This table holds 9 hydrogen interstitials. For each one it gives the maximum atomic spin moment and maximum shift of a host atom, as calculated with r2SCAN in VASP.

```
crystal,crystal structure,defect,max. spin moment of an atom (μB),max. shift of a host atom (Å)
MgCr2O4,I4_1/amd,"H interstitial, cell of 29 atoms",3.482,0.430
Fe,bcc,"H interstitial, cell of 33 atoms",2.723,0.071
MgO,rock salt,"H interstitial, cell of 33 atoms",0.306,0.108
Cu2O,Pn-3m,"H interstitial, cell of 25 atoms",0.233,0.152
HfTiO4,Pc,"H interstitial, cell of 25 atoms",0.489,0.266
Rb2PbCl6,Fm-3m,"H interstitial, cell of 37 atoms",0.316,0.014
MnB2,P6/mmm,"H interstitial, cell of 25 atoms",3.049,0.040
NaReO4,I4_1/a,"H interstitial, cell of 25 atoms",0.661,0.275
LuYTa2O8,C2,"H interstitial, cell of 25 atoms",0.466,0.313
```

The maximum atomic spin moment does not follow the maximum shift of a host atom in any clear way here. The maximum atomic spin moment is largest for the H interstitial in MgCr2O4 (3.482 μB) and smallest for the H interstitial in Cu2O (0.233 μB).